Using PBEsol in VASP 6.6.1, we calculated the volume per atom, Fermi velocity and lattice parameter c of 11 crystals of the WC type, and the results are collected in the table below.

```
crystal  volume per atom (Å³)  mean Fermi velocity (×10⁵ m/s)   c (Å)
AuIr                   15.530                           3.207  4.7071
BiP                    24.149                           8.296  3.7286
VC                      9.047                           2.573  2.6532
GeS                    18.917                           7.434  3.5029
SnS                    23.227                           7.168  3.7586
GaAg                   16.532                          11.737  4.3513
HfN                    11.642                           3.504  2.8756
LiPd                   13.481                           7.491  4.1426
ErSc                   26.309                           0.710  5.3940
AlP                    16.441                          11.543  3.0327
HfAl                   18.997                           3.814  4.8366
```

Knowing the Fermi velocity of a crystal in this table tells one little about its lattice parameter c.